### Band gap and ionisation energy of films that contain germanium from calculation

We calculated the band gap and ionisation energy of 9 films that contain germanium with PBE in GPAW, and the table collects the results. A relaxation with PBEsol preceded these calculations and fixed the structures.

| crystal | crystal structure | film | band gap (eV) | ionisation energy (eV) |
|---|---|---|---|---|
| ZrGeO4(001) | I4_1/a | 10.5 Å | 3.9 | 7.48 |
| HfGeO4(101) | I4_1/a | 8.8 Å | 3.3 | 6.19 |
| Si2GeN4(010) | P2_1/m | 5.9 Å | 1.7 | 6.17 |
| Si2GeSn(11-20) | P3m1 | 4.0 Å, H-capped | 2.6 | 5.33 |
| GeSnSeS(110) | Pmc2_1 | 5.8 Å | 1.3 | 4.74 |
| SiGe2Pb(11-20) | R3m | 4.2 Å | 0.4 | 4.61 |
| Si5Ge(010) | Imm2 | 17.4 Å, H-capped | 0.8 | 4.54 |
| Ge2Sn(11-20) | P3m1 | 6.3 Å, H-capped | 1.1 | 4.50 |
| Si3Ge2Sn(100) | Imm2 | 8.0 Å, H-capped | 0.9 | 4.43 |

Crystals with a higher ionisation energy mostly have a larger band gap as well. SiGe2Pb(11-20) and Ge2Sn(11-20) go against this tendency: SiGe2Pb(11-20) has the higher ionisation energy (4.61 eV against 4.50 eV), yet its band gap, 0.4 eV, is smaller than that of Ge2Sn(11-20), 1.1 eV.